The table below lists formation energy, bulk modulus and band gap for 15 crystals of space group P2/c. All values are calculated, using PBEsol in the unnamed code.

| crystal | formation energy (eV/atom) | bulk modulus (GPa) | band gap (eV) |
|---|---|---|---|
| MgWSe4 | −0.42 | 57 | 0.0 |
| CaCuAuSn2 | −0.43 | 70 | 0.0 |
| MgWS4 | −0.67 | 67 | 0.0 |
| AlGaCu2O4 | −1.74 | 174 | 1.4 |
| NbTlO4 | −1.90 | 143 | 2.2 |
| NbBiO4 | −2.18 | 136 | 2.2 |
| NbGaO4 | −2.39 | 205 | 3.1 |
| TaInO4 | −2.41 | 181 | 3.6 |
| TaGaO4 | −2.50 | 212 | 3.5 |
| ScNbO4 | −3.16 | 175 | 3.5 |
| LuNbO4 | −3.20 | 164 | 3.4 |
| LaNbO4 | −3.21 | 146 | 3.4 |
| YNbO4 | −3.25 | 161 | 3.4 |
| ScTaO4 | −3.26 | 184 | 4.1 |
| LaTaO4 | −3.30 | 147 | 3.9 |

There is a rough inverse trend. A larger band gap mostly comes with a lower formation energy. TaInO4 and LaNbO4 go against this. TaInO4 has the larger band gap of the two (3.6 eV against 3.4 eV), but its formation energy is higher: −2.41 eV/atom against −3.21 eV/atom. Likewise for TaGaO4 and YNbO4. For TaGaO4 the band gap is 3.5 eV, for YNbO4 it is 3.4 eV. So TaGaO4 has the larger band gap. But the formation energy of TaGaO4 (−2.50 eV/atom) is higher than that of YNbO4 (−3.25 eV/atom).